**Calculated minimum optical phonon frequency, mean nearest-neighbour distance, lattice parameter c and formation energy for crystals of space group I4/mcm**

Below are the minimum optical phonon frequency, mean nearest-neighbour distance, lattice parameter c and formation energy of 6 crystals of space group I4/mcm. All values were calculated with LDA using VASP 6.6.1.

| crystal | min. optical phonon at Γ (cm⁻¹) | mean nearest-neighbour distance (Å) | c (Å) | formation energy (eV/atom) |
|---|---|---|---|---|
| Ta2Si | 109.4 | 2.5756 | 5.02 | -0.57 |
| Mg2Ni | -55.2 | 2.5937 | 5.20 | -0.17 |
| MgSb2 | -41.1 | 2.9029 | 6.08 | -0.06 |
| KHF2 | 102.3 | 1.5188 | 6.51 | -2.53 |
| TlS | 10.8 | 2.7277 | 6.74 | -0.27 |
| TlSe | 19.9 | 2.8456 | 6.89 | -0.23 |

- None of the other crystals reaches the minimum optical phonon frequency of Ta2Si, which is 109.4 cm⁻¹, and none goes below that of Mg2Ni, which is -55.2 cm⁻¹.
- On the whole, the formation energy goes down as the minimum optical phonon frequency goes up, although some crystals may not fit the trend.
- The trend does not hold for Ta2Si compared with KHF2. With 109.4 cm⁻¹ against 102.3 cm⁻¹, Ta2Si has the higher minimum optical phonon frequency, but its formation energy of -0.57 eV/atom is higher than that of KHF2, which is -2.53 eV/atom.

In the table above, a negative frequency stands for an imaginary one. Any imaginary frequency means the structure is not stable in this form.